Listed are 12 crystals that contain carbon with their density and volume per atom, as calculated by PBE in VASP 6.6.1. The mean atomic mass is not a result of the calculations but follows from the formula.

<table>
<tr><th>crystal</th><th>structure</th><th>mean atomic mass (u)</th><th>density (g/cm³)</th><th>volume per atom (Å³)</th></tr>
<tr><td>Hf2TaC3</td><td>Immm</td><td>95.7</td><td>13.2</td><td>12.0</td></tr>
<tr><td>TiW3CN3</td><td>P3m1</td><td>81.7</td><td>13.1</td><td>10.3</td></tr>
<tr><td>ZrWC2</td><td>Pmm2</td><td>74.8</td><td>10.4</td><td>11.9</td></tr>
<tr><td>Ti2TaC3</td><td>Immm</td><td>52.1</td><td>8.2</td><td>10.6</td></tr>
<tr><td>Nb5C2N3</td><td>R-3m</td><td>53.1</td><td>8.0</td><td>11.0</td></tr>
<tr><td>Mo2AlC</td><td>P6_3/mmc</td><td>57.7</td><td>7.2</td><td>13.4</td></tr>
<tr><td>Ti3Nb5C4</td><td>P3m1</td><td>54.7</td><td>6.7</td><td>13.6</td></tr>
<tr><td>GeSn6C5</td><td>P31m</td><td>70.4</td><td>6.4</td><td>18.2</td></tr>
<tr><td>GdB5C</td><td>P4mm</td><td>31.9</td><td>5.6</td><td>9.5</td></tr>
<tr><td>TiNbAlC</td><td>P-3m1</td><td>44.9</td><td>5.2</td><td>14.4</td></tr>
<tr><td>Si5C3</td><td>R3m</td><td>22.1</td><td>3.0</td><td>12.4</td></tr>
<tr><td>SiCO4</td><td>P-3m1</td><td>17.3</td><td>2.1</td><td>14.0</td></tr>
</table>

The density and the mean atomic mass tend to rise together, with a higher density usually accompanied by a higher mean atomic mass. One departure from this is found for Ti2TaC3 compared with GeSn6C5. The density is higher for Ti2TaC3 (8.2 g/cm³ against 6.4 g/cm³), but the mean atomic mass is lower (52.1 u against 70.4 u).

GeSn6C5 is less dense than Ti2TaC3 although its atoms are heavier. This is because they take up more room, 18.2 Å³ per atom against 10.6 Å³, and density is mean atomic mass divided by volume per atom. Values of the density range from 2.1 g/cm³ for SiCO4 to 13.2 g/cm³ for Hf2TaC3.